Table of Fermi velocity and density of states at the Fermi level for crystals of three elements

Here are calculated Fermi velocity and density of states at the Fermi level for 6 crystals of three elements. The calculations were done with PBEsol in Elk. I took the mean atomic mass straight from the formula, not from the calculations.

```
crystal  structure  mean atomic mass (u)  mean Fermi velocity (×10⁵ m/s)  DOS at the Fermi level (states/eV per atom)
NbAlW        P-6m2                   101                            4.59                                        0.663
TaAlW        P-6m2                   131                            4.92                                        0.620
ZnGa2Ni      P-3m1                    66                            7.74                                        0.516
TiAlW        P-6m2                    86                            5.05                                        0.449
ZnNiGe2      P-3m1                    67                            8.00                                        0.399
ZnNiSn2      P-3m1                    90                            8.96                                        0.384
```

Density of states at the Fermi level ranges from 0.384 states/eV per atom for ZnNiSn2 up to 0.663 states/eV per atom for NbAlW. Where the Fermi velocity is higher, the density of states at the Fermi level is usually lower.

One case against the trend: for ZnGa2Ni the Fermi velocity is 7.74 ×10⁵ m/s and the density of states at the Fermi level is 0.516 states/eV per atom, for TiAlW the Fermi velocity is 5.05 ×10⁵ m/s and the density of states at the Fermi level is 0.449 states/eV per atom. The higher Fermi velocity here comes with the higher density of states at the Fermi level. Mean density of states at the Fermi level: 0.433 states/eV per atom for the 3 crystals that contain zinc, 0.577 states/eV per atom for all others.